**Crystals of space group Cmm2 that contain phosphorus: calculated lattice parameter b and mean nearest-neighbour distance**

The values in this table were calculated, not taken from elsewhere: lattice parameter b and mean nearest-neighbour distance for 7 crystals of space group Cmm2 that contain phosphorus, from MACE-MPA-0 runs in MACE.

| crystal | b (Å) | mean nearest-neighbour distance (Å) |
|---|---|---|
| Mg3Sb2As2P2 | 8.872 | 2.66 |
| AlIn3Sb2P2 | 8.742 | 2.56 |
| AlIn3As2P2 | 8.427 | 2.50 |
| Ga2In2SbP3 | 8.368 | 2.50 |
| Ga2In2AsP3 | 8.201 | 2.47 |
| Al2In2AsP3 | 8.188 | 2.45 |
| AlGa3P2N2 | 6.984 | 2.09 |

Of all the crystals in the table, Mg3Sb2As2P2 came out with the largest mean nearest-neighbour distance, 2.66 Å, while AlGa3P2N2 came out with the smallest mean nearest-neighbour distance, 2.09 Å. Crystals with a larger mean nearest-neighbour distance mostly had a larger lattice parameter b as well.